**Crystals of four elements: volume per atom and density**

For 19 crystals of four elements, the volume per atom and density were calculated with RPBE, using SIESTA 5.4.2. The values are given in the table below. The mean atomic mass is included for reference. It is obtained from the formula, not from the calculations.

```
crystal     structure  volume per atom (Å³)  mean atomic mass (u)  density (g/cm³)
CdHgTeSe          R3m                 35.00                 129.9            6.163
Cd5TeSe2S2        R3m                 31.14                  91.2            4.862
CdHgSeS          P3m1                 30.08                 106.0            5.852
Mg3In3SiGe         P1                 24.68                  64.8            4.358
Y2NiPtSb2       P-4m2                 23.27                 112.5            8.030
Zr4In2BO        P-3m1                 19.30                  77.7            6.684
TiPbSeO2       P4/mmm                 17.52                  73.2            6.938
TaNbAsP          Imm2                 17.16                  94.9            9.185
TiCuIrW          P4mm                 14.94                 121.9           13.549
Sr3ZrHf2O9       Cmmm                 14.66                  57.0            6.456
Ba2ScNbO6       Fm-3m                 14.64                  50.9            5.769
K2TaNbO6       P4/mmm                 13.28                  44.8            5.601
CaTi2PbO6      P4/mmm                 12.41                  43.9            5.872
HfNbCN            R3m                 11.82                  74.4           10.449
LiLaTi2O6       I-42m                 11.75                  33.8            4.771
Zr2HfTi2N5       Immm                 11.38                  52.7            7.687
MgAlHC         P4/mmm                 10.34                  16.1            2.581
Ti2Nb2VN5        I4mm                 10.19                  40.3            6.557
Ti2VMo2N5        I4mm                  9.89                  40.9            6.859
```

Crystals with a higher mean atomic mass mostly have a larger volume per atom as well. This does not hold for TiCuIrW and Mg3In3SiGe. The mean atomic mass of TiCuIrW is higher (121.9 u against 64.8 u), but its volume per atom is smaller (14.94 Å³ against 24.68 Å³). The volume per atom ranges from 9.89 Å³ for Ti2VMo2N5 to 35.00 Å³ for CdHgTeSe.